### Table of effective electron masses for crystals that contain oxygen

We calculate the effective electron masses of 10 crystals that contain oxygen with mBJ, using VASP 6.6.1, and collect the results in the table below. We take the structures from an earlier relaxation with PBEsol. The column for mean atomic mass comes from the formula alone.

```json
[
  {"crystal": "HfO2", "structure": "P2_1/c", "electron mass (mₑ)": 1.4, "mean atomic mass (u)": 70.2},
  {"crystal": "NaRhO2", "structure": "R-3m", "electron mass (mₑ)": 1.3, "mean atomic mass (u)": 39.5},
  {"crystal": "SrCaZr2O6", "structure": "Amm2", "electron mass (mₑ)": 1.0, "mean atomic mass (u)": 40.6},
  {"crystal": "ScAl2InO6", "structure": "Imm2", "electron mass (mₑ)": 0.6, "mean atomic mass (u)": 31.0},
  {"crystal": "ZrHfGeSnO8", "structure": "Pm", "electron mass (mₑ)": 0.5, "mean atomic mass (u)": 49.1},
  {"crystal": "MgZnSi2O6", "structure": "C2/c", "electron mass (mₑ)": 0.5, "mean atomic mass (u)": 24.2},
  {"crystal": "SnO2", "structure": "P3_221", "electron mass (mₑ)": 0.5, "mean atomic mass (u)": 50.2},
  {"crystal": "HfGe2SnO8", "structure": "I-4", "electron mass (mₑ)": 0.4, "mean atomic mass (u)": 47.5},
  {"crystal": "Mg2Ga3InO8", "structure": "R-3m", "electron mass (mₑ)": 0.4, "mean atomic mass (u)": 35.8},
  {"crystal": "NaSn2BiO6", "structure": "Cmm2", "electron mass (mₑ)": 0.4, "mean atomic mass (u)": 56.5}
]
```

On average, the effective electron mass comes to 0.5 mₑ for the 4 crystals that contain tin and to 0.9 mₑ for the rest. Across the table, effective electron mass and mean atomic mass vary without a clear pattern between them.